Listed are 15 crystals that contain aluminium with their effective hole mass and formation energy, all calculated with LDA as implemented in CP2K.

| crystal | structure | hole mass (mₑ) | formation energy (eV/atom) |
|---|---|---|---|
| Y2ScAlO6 | R-3 | 0.957 | -3.78 |
| ScAl3Ga2N6 | Cm | 2.867 | -1.43 |
| Y2AlInN4 | P2/m | 0.771 | -1.35 |
| Al2SeS | P6_3mc | 0.468 | -0.84 |
| Al2Ag2SeS3 | C2 | 0.519 | -0.80 |
| Al7As2P3N2 | Cm | 0.473 | -0.71 |
| AlGa2As3 | Imm2 | 0.130 | -0.38 |
| Al2Ga2SbAs3 | Cmm2 | 0.130 | -0.32 |
| AlGa2In2As5 | Cm | 0.057 | -0.30 |
| AlIn6P7 | I-4m2 | 0.151 | -0.27 |
| Al3InSb2As2 | Pm | 0.179 | -0.27 |
| Al4Sb3As | R3m | 0.218 | -0.24 |
| Al2In2BAs5 | Cm | 0.115 | -0.17 |
| GaAlSb2 | Cm | 0.121 | -0.16 |
| Al2GaInSb4 | Pmm2 | 0.102 | -0.16 |

A higher formation energy generally goes with a smaller effective hole mass across these crystals. The tendency does not hold for Al4Sb3As and AlGa2As3. With a higher formation energy (-0.24 eV/atom against -0.38 eV/atom), Al4Sb3As still has a larger effective hole mass (0.218 mₑ against 0.130 mₑ). Another counterexample comes from GaAlSb2, whose formation energy (-0.16 eV/atom) is higher than that of AlGa2In2As5 (-0.30 eV/atom). Its effective hole mass, however, is larger, at 0.121 mₑ versus 0.057 mₑ for AlGa2In2As5.